Data: densities of states near the Fermi level of crystals of space group C222 that contain tin

Calculated densities of states near the Fermi level of 6 crystals of space group C222 that contain tin are given below. Method: PBE. Program: CP2K 2026.2. Before these calculations, all structures had been relaxed with PBEsol. Mean atomic mass is fixed by the formula and is not a calculated quantity.

```
crystal  mean atomic mass (u)  DOS within 0.2 eV of the Fermi level (states/eV per atom)
AgAuSn8                 125.5                                                      0.451
CuPdSn8                 112.0                                                      0.392
CuAuSn8                 121.0                                                      0.443
AuPdSn8                 125.3                                                      0.374
NiAuSn8                 120.5                                                      0.382
CuAgSn8                 112.1                                                      0.457
```

In this table, density of states near the Fermi level does not follow mean atomic mass in any clear way.